Calculated minimum direct gaps for crystals that contain oxygen

The minimum direct gaps of 15 crystals that contain oxygen follow. They were calculated with VASP 6.6.1, using r2SCAN. A relaxation with LDA preceded these calculations. Mean atomic mass comes from the chemical formula alone, not from the calculations.

```
crystal,structure,minimum direct gap (eV),mean atomic mass (u)
WSnO5,Amm2,0.687,55
CaCdSn2O4,Pm,1.660,57
LaNbPb2O6,Pmm2,2.310,74
SnO2,fluorite,2.431,50
CsKO,half-Heusler,2.816,63
Cs4WSO6,P3,2.876,70
ZrHfPb2O6,Pmm2,3.015,78
La2HfPbO6,P2_1/c,3.159,76
HfSnO4,Cmmm,3.170,60
Sr3Ti2SnO9,P-3m1,3.247,41
Zr3TiO8,Pmm2,3.287,37
ZrHfO4,Cmmm,4.268,56
La2LuAlO6,R-3,4.798,58
AlGaO3,R3c,5.067,29
HfO2,P4_2/nmc,5.381,70
```

The largest minimum direct gap belongs to HfO2, at 5.381 eV. The smallest minimum direct gap belongs to WSnO5, at 0.687 eV. No consistent relation between the minimum direct gap and the mean atomic mass appears in this set. Crystals that contain tin: 5 entries, mean minimum direct gap 2.239 eV. All others: mean minimum direct gap 3.698 eV.